# Calculated band gaps of crystals that contain antimony

The table holds calculated band gaps for 8 crystals that contain antimony. The method was G0W0@PBE, and the program was VASP. Structure relaxation was done earlier, with PBEsol. The mean atomic mass needs no calculation of the crystal. The formula is enough.

\begin{tabular}{lrrr}
\hline
crystal & structure & band gap (eV) & mean atomic mass (u) \\
\hline
AlGaSbAs & Pmm2 & 0.8 & 73.35 \\
Mg3Sb2 & Pn-3m & 1.0 & 63.29 \\
Al4Sb3P & Pmm2 & 1.2 & 63.02 \\
Ca4SbAsSe & P3m1 & 1.8 & 62.28 \\
Ba2AlSbO6 & Fm-3m & 3.3 & 51.94 \\
NbIn2SbO8 & P2 & 4.0 & 47.69 \\
Li2BiSbO6 & R3 & 2.2 & 44.06 \\
NaLi2Sb & Heusler & 1.5 & 39.66 \\
\hline
\end{tabular}

As a rule, the mean atomic mass is lower in the crystals whose band gap is larger. The rule is not strict. Not every pair follows the trend. Take Ba2AlSbO6 and NaLi2Sb, with a band gap of 3.3 eV and 1.5 eV. The mean atomic mass values are 51.94 u and 39.66 u. So the mean atomic mass of Ba2AlSbO6 is higher, against the trend. Now group the crystals. Those that contain oxygen number 3. Their band gap averages 3.2 eV, against 1.3 eV for the others.